The table below lists the formation energy, elastic constant C12, elastic constant C13 and Young's modulus of 19 crystals of space group P4/mmm, all calculated with PET-OMAD-S in UPET 0.3.1.

| crystal | formation energy (eV/atom) | C12 (GPa) | C13 (GPa) | Young's modulus (GPa) |
|---|---|---|---|---|
| RhRe | -0.08 | 137 | 216.42 | 462.07 |
| TaMoN2 | -0.70 | 362 | 175.84 | 257.14 |
| Cu2AgPd | -0.03 | 116 | 137.32 | 131.53 |
| HfGeN2 | -0.72 | 131 | 124.53 | 253.79 |
| TiTa3C4 | -0.80 | 257 | 121.43 | 422.12 |
| TiAlN2 | -1.52 | 51 | 118.91 | 426.56 |
| Sc2AlInN4 | -1.23 | 82 | 116.87 | 318.37 |
| TiNbCN | -1.18 | 235 | 113.23 | 392.65 |
| CdCu2Ag | 0.06 | 91 | 108.39 | 99.97 |
| Ag6AsP | 0.12 | 93 | 93.45 | 80.55 |
| Ti2Al5Mo | -0.31 | 112 | 85.93 | 170.15 |
| CaHfAu2Sn4 | -0.41 | 74 | 54.90 | 68.71 |
| Cd2SeS | -0.49 | 60 | 44.26 | 84.85 |
| LaAgPb5 | -0.14 | 42 | 41.80 | 19.26 |
| GaInTe2 | -0.24 | 40 | 34.50 | 50.23 |
| NaLiSc2Te4 | -1.05 | 15 | 19.31 | 71.33 |
| GeSnSe2 | -0.31 | 72 | 19.22 | 70.80 |
| Ca2AsH | -0.93 | 32 | 17.16 | 78.95 |
| Cs2IBr | -1.76 | 12 | 3.24 | 12.25 |

For elastic constant C12, the extremes are TaMoN2 (362 GPa), with the highest value, and Cs2IBr (12 GPa), with the lowest value. On the whole, elastic constant C13 and elastic constant C12 go together here: where the elastic constant C13 is higher, the elastic constant C12 is usually higher too. Exceptions exist. Take TiAlN2: its elastic constant C13, 118.91 GPa, is higher than that of Ti2Al5Mo, 85.93 GPa. Yet its elastic constant C12, 51 GPa, is lower than that of Ti2Al5Mo, 112 GPa. Likewise, the elastic constant C13 of Cu2AgPd (137.32 GPa) is higher than that of TiNbCN (113.23 GPa), yet the elastic constant C12 of Cu2AgPd is lower, at 116 GPa against 235 GPa. Of the crystals listed, 5 contain nitrogen. Their mean elastic constant C12 is 172 GPa, while the others have a mean of 82 GPa.